### Results for point defects in crystals that contain indium: distance to the site's neighbours and change in volume per atom

The table that follows gives calculated values of distance to the site's neighbours and change in volume per atom for 13 point defects in crystals that contain indium. All calculations were run in VASP 6.6.1 with PBE.

```
crystal       crystal structure                                            defect  mean distance to neighbours (Å)  change in volume (%)
AlIn5N6                    P3m1                        Sn-doped, cell of 36 atoms                             2.10                  0.29
Sc2GaInN4                  P2/m                        Sn-doped, cell of 32 atoms                             2.27                  1.76
GaInN2                     P3m1                        Pb-doped, cell of 36 atoms                             2.29                  2.95
In2AsP                      R3m                        Si-doped, cell of 28 atoms                             2.37                 −1.55
GaInSbP                    P3m1  25% Si, −2.4% biaxial strain in the (0001) plane                             2.51                  1.22
InAs                zinc blende                        Zn-doped, cell of 32 atoms                             2.51                 −1.63
Al2In2SbAs2P                 Pm                                            25% Si                             2.56                 −0.45
In4As3P                   P-43m                        Si-doped, cell of 32 atoms                             2.61                  0.40
LiIn2Ru                 Heusler                        Ge-doped, cell of 32 atoms                             2.67                 −1.17
InSb                   wurtzite                        Si-doped, cell of 36 atoms                             2.68                 −0.94
Al2GaInP4                 P-4m2                                            25% Bi                             2.69                 12.36
InCuSe2                   I-42d                                            25% Sn                             2.77                  1.63
InTe                     I4/mcm                                          6.25% Br                             2.83                  0.52
```

Of the crystals listed, Al2GaInP4 with 25% Bi has the largest change in volume per atom, at 12.36 %, and Zn-doped InAs the smallest, at −1.63 %. Ordering the crystals by distance to the site's neighbours does not bring any clear order into their values of change in volume per atom. The crystals Si-doped InSb and Al2GaInP4 with 25% Bi have nearly the same distance to the site's neighbours (2.68 Å and 2.69 Å), yet they differ clearly in change in volume per atom, with −0.94 % and 12.36 %. Taken together, the 4 crystals that contain gallium reach a mean change in volume per atom of 4.57 %. For the remaining crystals the mean is −0.32 %.